## Computed distance to the site's neighbours and change in volume per atom of selected point defects in crystals that contain cobalt

Calculations with EAM in LAMMPS supplied the distance to the site's neighbours and change in volume per atom shown below for 17 point defects in crystals that contain cobalt.

| crystal | crystal structure | defect | mean distance to neighbours (Å) | change in volume (%) |
|---|---|---|---|---|
| Co3Cu | P-6m2 | 16.7% Ni | 2.51 | -0.11 |
| FeCoNiPt | Pmmm | 25% Pd | 2.61 | 2.92 |
| Co3Pd | P-6m2 | 25% Pt | 2.61 | -0.64 |
| Fe2CoNi2 | I4mm | 25% Al | 2.61 | 4.54 |
| Fe2Co3Ni3 | Pmmm | 8.33% Pt | 2.54 | 0.34 |
| FeCo2Pt | C2/m | 5.56% Ni | 2.56 | -0.12 |
| FeCo | C2/m | 8.33% Ni | 2.46 | 0.11 |
| Fe3Co | R-3m | 12.5% Ni | 2.47 | 0.12 |
| Fe3Co2Ni7 | Pmmm | 14.3% Au | 2.59 | 4.29 |
| Co | hcp | 6.25% Fe, −3% biaxial strain in the (0001) plane | 2.46 | 0.01 |
| Co5PdPt4 | P4/mmm | 12.5% Au | 2.66 | 0.81 |
| Co4Pd3 | C2/m | 16.7% Cu | 2.64 | -1.70 |
| Co2NiPt | P3m1 | 25% Fe | 2.55 | -2.38 |
| Co3Ni4Pt | P4/mmm | 6.25% Cu | 2.55 | 0.15 |
| Co4PdPt3 | Cmmm | 8.33% Ni | 2.60 | -0.86 |
| Co2Pt | CdI2 type | 25% Cu | 2.58 | -3.23 |
| Co2Ag | CdI2 type | 25% Au | 2.77 | 6.85 |

The change in volume per atom is largest for Co2Ag with 25% Au and smallest for Co2Pt with 25% Cu, the two values being 6.85 % and -3.23 %. The change in volume per atom and the distance to the site's neighbours show no clear relation in this table.